Band gaps of crystals that contain bismuth

For 8 crystals that contain bismuth, band gaps as calculated with PBE+D3(BJ) using CP2K. Before these calculations, all structures were relaxed with r2SCAN. Unlike the other columns, mean atomic mass follows directly from the formula.

| crystal | structure | band gap (eV) | mean atomic mass (u) |
|---|---|---|---|
| Na2BiSbO6 | R3 | 1.703 | 47.3 |
| K3Li3Bi2 | P-6m2 | 0.307 | 69.5 |
| SrBiClO2 | Cmcm | 3.443 | 72.8 |
| Ag2BiO3 | Pnn2 | 0.806 | 78.8 |
| AlBiAsP | P3m1 | 0.000 | 85.5 |
| K3Ag3Bi2 | P-6m2 | 0.000 | 107.4 |
| K3In3Bi2 | P-6m2 | 0.000 | 110.0 |
| K3Au3Bi2 | P-6m2 | 0.000 | 140.8 |

Averaged over the 3 crystals that contain oxygen, band gap is 1.984 eV. The remaining crystals average 0.061 eV. Crystals with a higher mean atomic mass mostly have a smaller band gap. For SrBiClO2 the mean atomic mass is higher than for Na2BiSbO6 (72.8 u, 47.3 u), but the band gap is larger (3.443 eV, 1.703 eV).